## Surface energy and mean nearest-neighbour distance for films with (10-10) faces

The table lists the surface energy and mean nearest-neighbour distance of 11 films with (10-10) faces, calculated with MEAM in LAMMPS.

```
crystal        crystal structure    film  surface energy (J/m²)  mean nearest-neighbour distance (Å)
Y(10-10)                     hcp  15.6 Å                    1.6                               3.5763
CoPt(10-10)                 R-3m   3.9 Å                    2.1                               2.5111
Ni(10-10)                    hcp   4.2 Å                    1.7                               2.4173
Pd(10-10)                    hcp  14.1 Å                    1.4                               2.7022
MgAl(10-10)                 R-3m   3.5 Å                    0.6                               2.8241
Co(10-10)               P6_3/mmc   6.5 Å                    2.0                               2.4534
Ni2Pd(10-10)           CdI2 type  11.4 Å                    1.5                               2.4879
Co2Cu(10-10)               P-3m1   8.5 Å                    1.8                               2.4468
Al3Pt2(10-10)              P-3m1  10.9 Å                    1.5                               2.5379
Ir(10-10)                    hcp   7.1 Å                    2.9                               2.7069
CoCu(10-10)            NiAs type   4.3 Å                    1.5                               2.4423
```

The mean nearest-neighbour distance does not follow the surface energy in any clear way.